## Calculated maximum atomic spin moment, substitution energy and maximum gap near the Fermi level for germanium-doped crystals

Here 11 germanium-doped crystals appear with their maximum atomic spin moment, substitution energy and maximum gap near the Fermi level, each computed with PBE using VASP.

\begin{tabular}{lrrrrr}
\hline
crystal & crystal structure & defect & max. spin moment of an atom (μB) & substitution energy (eV) & max. gap near the Fermi level (eV) \\
\hline
BiFeO3 & R3c & Ge-doped, cell of 30 atoms & 3.9 & 0.59 & 0.36 \\
Na3BN2 & P2\_1/c & Ge-doped, cell of 24 atoms & 0.2 & 3.74 & 0.64 \\
BAs & – & Ge-doped, sheet, cell of 32 atoms & 0.1 & 0.74 & 0.74 \\
Hf3Si3N8 & R3 & Ge-doped, cell of 28 atoms & 0.2 & 4.27 & 1.17 \\
ZnAl2Se4 & I-4 & Ge-doped, cell of 35 atoms & 0.2 & 2.34 & 1.21 \\
Ca3PCl3 & Pm-3m & Ge-doped, cell of 28 atoms & 0.2 & 2.80 & 1.25 \\
LuAl2BiO6 & R3 & Ge-doped, cell of 40 atoms & 0.3 & 1.01 & 1.94 \\
ScInO3 & R32 & Ge-doped, cell of 40 atoms & 0.3 & 1.51 & 2.01 \\
AlN & wurtzite & Ge-doped, −1.5\% biaxial strain in the (0001) plane, cell of 36 atoms & 0.2 & 4.95 & 3.22 \\
AlBO3 & R-3c & Ge-doped, cell of 40 atoms & 0.4 & 5.85 & 3.26 \\
CaAlF5 & C2/c & Ge-doped, cell of 28 atoms & 0.4 & 6.38 & 3.34 \\
\hline
\end{tabular}

The maximum gap near the Fermi level ranges from 0.36 eV for Ge-doped BiFeO3 to 3.34 eV for Ge-doped CaAlF5. In most pairs of crystals, the one with the higher substitution energy also has the larger maximum gap near the Fermi level. Ge-doped Na3BN2 and Ge-doped LuAl2BiO6 go against this tendency: Ge-doped Na3BN2 has the higher substitution energy (3.74 eV against 1.01 eV), yet its maximum gap near the Fermi level is smaller (0.64 eV against 1.94 eV). The mean maximum gap near the Fermi level is 2.59 eV for the 5 crystals that contain aluminium and 1.03 eV for all others. All defects here are neutral. Their energies assume that atoms are exchanged with the pure elements.